Here are 11 crystals that contain zinc. We calculated their Fermi velocity, mean nearest-neighbour distance and density of states near the Fermi level with LDA, using VASP. The mean atomic mass is just the formula, worked out. No calculation needed.

| crystal | mean Fermi velocity (×10⁵ m/s) | mean nearest-neighbour distance (Å) | mean atomic mass (u) | DOS within 0.2 eV of the Fermi level (states/eV per atom) |
|---|---|---|---|---|
| ZnCd (Fd-3m) | 15.293 | 2.82 | 88.9 | 0.3 |
| ZnPd (R-3m) | 8.021 | 2.57 | 85.9 | 0.4 |
| ZnSe (rock salt) | 5.223 | 2.61 | 72.2 | 0.4 |
| ZnNi (R-3m) | 4.519 | 2.47 | 62.0 | 0.7 |
| MnZn2Ni (P4/mmm) | 3.788 | 2.48 | 61.1 | 0.7 |
| ZnSiAs2 (P3m1) | 4.165 | 2.35 | 60.8 | 0.2 |
| ZnAl2 (CdI2 type) | 12.901 | 2.76 | 39.8 | 0.3 |
| LiZn (R-3m) | 10.123 | 2.65 | 36.2 | 0.3 |
| LiZn (CsCl type) | 11.086 | 2.58 | 36.2 | 0.3 |
| LiZn (P4/mmm) | 10.868 | 2.58 | 36.2 | 0.3 |
| ZnSiN2 (P-6m2) | 5.332 | 1.79 | 30.4 | 0.3 |

Now compare the Fermi velocity with the mean nearest-neighbour distance. A higher Fermi velocity mostly comes with a larger mean nearest-neighbour distance. Here's an exception. The Fermi velocity of ZnSiN2, 5.332 ×10⁵ m/s, is higher than the 3.788 ×10⁵ m/s of MnZn2Ni. Even so, the mean nearest-neighbour distance of ZnSiN2 is smaller: 1.79 Å, where MnZn2Ni has 2.48 Å. The Fermi velocity runs from 3.788 ×10⁵ m/s for MnZn2Ni up to 15.293 ×10⁵ m/s for ZnCd.